For 13 crystals that contain silver, the elastic constant C44, Debye temperature and elastic constant C13 were calculated with SevenNet-l3i5 using SevenNet, and the table gives the results.

```
crystal	C44 (GPa)	elastic Debye temperature (K)	C13 (GPa)
TaAg2SbO6 (R-3)	80	433.4	134.74
AgAu2Pd (P-6m2)	26	184.1	120.55
LaTiAgO4 (I4mm)	25	337.8	115.74
Al7Co4Ag3 (P3m1)	32	323.8	97.49
Zr4Ti4CdAg3 (I4mm)	40	251.2	96.05
AgAu2Sb (P-6m2)	8	92.9	79.93
Cu3Ag2 (R-3m)	26	250.0	78.74
TiAg3 (P6_3/mmc)	25	220.6	77.82
AgAuSn2 (P3m1)	17	134.1	51.50
InAgO (P4/mmm)	10	162.6	44.93
In3AgAs2Se2 (P-4m2)	21	194.4	39.65
RbIn6Ag4 (P-6m2)	9	115.8	33.81
Ca3Ag2 (P4/mbm)	19	195.3	28.28
```

The highest elastic constant C13 in the table belongs to TaAg2SbO6, at 134.74 GPa, and the lowest to Ca3Ag2, at 28.28 GPa. In most pairs, the crystal with the higher elastic constant C13 also has the higher elastic constant C44. The tendency fails for AgAu2Sb and In3AgAs2Se2. Although AgAu2Sb has the higher elastic constant C13, 79.93 GPa against 39.65 GPa, its elastic constant C44 of 8 GPa is lower than the 21 GPa of In3AgAs2Se2. AgAu2Pd and Zr4Ti4CdAg3 form a further exception. The elastic constant C13 of AgAu2Pd, 120.55 GPa, is higher than the 96.05 GPa of Zr4Ti4CdAg3, but its elastic constant C44, 26 GPa, is lower than the 40 GPa of Zr4Ti4CdAg3. Of the crystals listed, 3 contain indium. Their mean elastic constant C13 is 39.46 GPa, while that of the others is 88.08 GPa.